**Point defects in crystals that contain magnesium: calculated change in volume per atom and distance to the site's neighbours**

Calculated values of change in volume per atom and distance to the site's neighbours are reported here for 16 point defects in crystals that contain magnesium. They were obtained with MACE at the MACE-MPA-0 level.

| crystal | crystal structure | defect | change in volume (%) | mean distance to neighbours (Å) |
|---|---|---|---|---|
| LiMg7 | P-6m2 | 11.1% Zr | 0.22 | 3.160 |
| MgMnTe2 | P-4m2 | Bi-doped, cell of 32 atoms | 2.11 | 3.076 |
| Mg6TeSe3S2 | P3m1 | Br-doped, cell of 48 atoms | −0.19 | 2.873 |
| Mg3ZnS4 | Pm-3m | Ag-doped, cell of 32 atoms | 1.82 | 2.731 |
| MgGeP2 | I-42d | In-doped, cell of 40 atoms | 0.46 | 2.592 |
| MgSe | wurtzite | S-doped, cell of 36 atoms | −0.74 | 2.500 |
| MgSiO3 | R-3 | Sn-doped, cell of 70 atoms | 2.51 | 2.343 |
| MgCd3O4 | Amm2 | La-doped, cell of 32 atoms | 3.89 | 2.299 |
| KMgF3 | cubic perovskite | Sb-doped, cell of 35 atoms | 6.82 | 2.247 |
| La2MgGeO6 | R-3 | Bi-doped, cell of 70 atoms | 3.32 | 2.241 |
| MgGaInO4 | R3m | Sb-doped, cell of 28 atoms | 4.97 | 2.210 |
| MgF2 | rutile | 6.25% O | 1.74 | 2.056 |
| Mg2SiGeO6 | R3 | Ga-doped, cell of 40 atoms | 1.94 | 1.988 |
| Mg4Zn3O7 | R-3m | 11.1% Al | −0.18 | 1.961 |
| Mg2GeSnO6 | R3 | Al-doped, cell of 40 atoms | −1.70 | 1.958 |
| Mg2SiO4 | P-3m1 | N-doped, cell of 42 atoms | 0.72 | 1.698 |

Across the table, the change in volume per atom is largest for Sb-doped KMgF3 (6.82 %) and smallest for Al-doped Mg2GeSnO6 (−1.70 %). Within this set, the change in volume per atom shows no systematic dependence on the distance to the site's neighbours. Although the distance to the site's neighbours is nearly identical for Ga-doped Mg2SiGeO6 (1.988 Å) and Al-doped Mg2GeSnO6 (1.958 Å), their changes in volume per atom differ markedly, at 1.94 % and −1.70 %.